We calculated the outward shift of the neighbours, defect formation energy, density of states near the Fermi level and maximum shift of a host atom of 10 nitrogen vacancies with r2SCAN in the unnamed plane-wave code. The results are collected in the table below.

| crystal | crystal structure | defect | mean outward shift of neighbours (Å) | defect formation energy (eV) | DOS within 0.4 eV of the Fermi level (states/eV per atom) | max. shift of a host atom (Å) |
|---|---|---|---|---|---|---|
| Ga2AsN | Cm | N vacancy (site 1 of 4), cell of 31 atoms | 0.10 | 1.981 | 0.10 | 0.8 |
| Hf2Ti3CN4 | R-3m | N vacancy (next to 6 Ti), cell of 39 atoms | 0.09 | 3.010 | 0.36 | 0.1 |
| Zr3InN2 | P6_3/mmc | N vacancy, cell of 35 atoms | 0.07 | 3.799 | 0.46 | 0.1 |
| Zr5HfN6 | P2/m | N vacancy (site 4 of 4), cell of 23 atoms | 0.04 | 3.474 | 0.32 | 0.0 |
| Ti2InN | P6_3/mmc | N vacancy, cell of 31 atoms | 0.04 | 4.837 | 0.58 | 0.1 |
| Ta2Nb3N5 | P-6m2 | N vacancy (site 3 of 3), cell of 39 atoms | 0.01 | 4.893 | 0.17 | 0.0 |
| TaNbN2 | P-6m2 | N vacancy, cell of 47 atoms | -0.01 | 3.110 | 0.21 | 0.0 |
| Ta5NbN6 | Pm | N vacancy (site 1 of 6), cell of 23 atoms | -0.01 | 3.665 | 0.22 | 0.1 |
| HfMoN2 | P-6m2 | N vacancy, cell of 35 atoms | -0.01 | 0.837 | 0.42 | 0.1 |
| AlInSbN | P3m1 | N vacancy, cell of 35 atoms | -0.85 | 0.589 | 0.21 | 0.9 |

For these crystals, the density of states near the Fermi level and the defect formation energy are not related in any obvious way. The energies below describe neutral defects. Any atom added or removed is exchanged with the pure element.